Crystals that contain gallium: minimum direct gaps

Here are 16 crystals that contain gallium. We calculated their minimum direct gaps with LDA, using CP2K. Before these runs, the structures had already been relaxed, using r2SCAN. Everything is calculated except the mean atomic mass. That one you read off the formula.

| crystal | minimum direct gap (eV) | mean atomic mass (u) |
|---|---|---|
| AlGa3SbAs3 (Cm) | 0.21 | 72.8 |
| GaAs (zinc blende) | 0.25 | 72.3 |
| GaIn5P6 (P3m1) | 0.25 | 69.1 |
| GaAgO2 (R-3m) | 1.70 | 52.4 |
| GaAgO2 (P3m1) | 1.28 | 52.4 |
| Ga3In2N5 (R3m) | 0.21 | 50.9 |
| GaIn2Cu3O6 (C2/m) | 0.42 | 48.8 |
| AlGa2In2N5 (I-4m2) | 0.87 | 46.6 |
| YScGa2O6 (P-3m1) | 2.87 | 36.9 |
| YSc6GaN8 (C2) | 0.23 | 33.8 |
| ScGaO3 (Pnma) | 4.24 | 32.5 |
| ZnAlGaO4 (Imma) | 3.24 | 32.3 |
| Sc4GaN5 (R-3m) | 1.23 | 32.0 |
| GaAlN2 (Pca2_1) | 3.05 | 31.2 |
| Al5Ga3N8 (P1) | 3.35 | 28.5 |
| ScAl2GaO6 (P-3m1) | 3.37 | 26.5 |

Put the mean atomic mass next to the minimum direct gap. Mostly, when one goes up, the other goes down. The trend isn't perfect. Compare GaAgO2 (R-3m) with YSc6GaN8. Mean atomic mass: 52.4 u and 33.8 u. Minimum direct gap: 1.70 eV and 0.23 eV. So GaAgO2 (R-3m) has the higher mean atomic mass, but its minimum direct gap is larger. Another exception is GaAs and Ga3In2N5. Of the two, GaAs has the higher mean atomic mass, 72.3 u to 50.9 u. Yet the minimum direct gap of GaAs is larger, 0.25 eV to 0.21 eV. A caveat. Not all of these crystals may be makeable. This kind of calculation does not say. Some are known only on paper.